# Crystals of three elements: shear modulus, maximum zone-centre phonon frequency without LO shift and longitudinal speed of sound

Listed below are the shear modulus, maximum zone-centre phonon frequency without LO shift and longitudinal speed of sound of 15 crystals of three elements. The numbers come from calculations with PET-OMat-S as the method and UPET 0.3.1 as the code.

| crystal | shear modulus (GPa) | max. phonon at Γ, no LO shift (cm⁻¹) | longitudinal speed of sound (km/s) |
|---|---|---|---|
| CeCuBi (half-Heusler) | 25.9 | 144.1 | 3.326 |
| Cu2AuSn (P4/mmm) | 20.1 | 169.3 | 3.392 |
| Cu3BrCl2 (Immm) | 10.3 | 172.7 | 3.686 |
| Li2GdIn (Heusler) | 31.1 | 335.4 | 3.783 |
| NaLiPd6 (C2/m) | 36.7 | 342.3 | 4.185 |
| Ru4BiP (P4mm) | 36.6 | 459.2 | 4.236 |
| ZrPtGe (half-Heusler) | 56.5 | 200.6 | 4.671 |
| ZnCuS2 (P3m1) | 22.7 | 307.8 | 4.950 |
| HfCo4Ge6 (I-42m) | 67.1 | 324.1 | 5.132 |
| Si3Pb3N8 (R3) | 47.4 | 901.7 | 5.160 |
| PdRu3Ge4 (Pm) | 74.8 | 264.7 | 5.281 |
| Ti2SnP (P6_3/mmc) | 50.0 | 418.0 | 5.519 |
| TaNbCo6 (P4/mmm) | 114.1 | 246.5 | 5.809 |
| V3Ni4Si (Pm) | 50.4 | 360.7 | 5.946 |
| FeNiSi2 (P2_1) | 109.8 | 445.7 | 7.413 |

In the shear modulus column, the top value is found for TaNbCo6 and the bottom value for Cu3BrCl2, 114.1 GPa and 10.3 GPa respectively. As a rule, where the longitudinal speed of sound is higher, the shear modulus is higher too. The tendency does not hold for ZnCuS2 compared with NaLiPd6. With 4.950 km/s its longitudinal speed of sound is higher than the 4.185 km/s of NaLiPd6, while its shear modulus of 22.7 GPa is lower than 36.7 GPa. If only the 4 crystals that contain copper are taken, the mean shear modulus is 19.8 GPa. For the crystals that remain it is 61.3 GPa.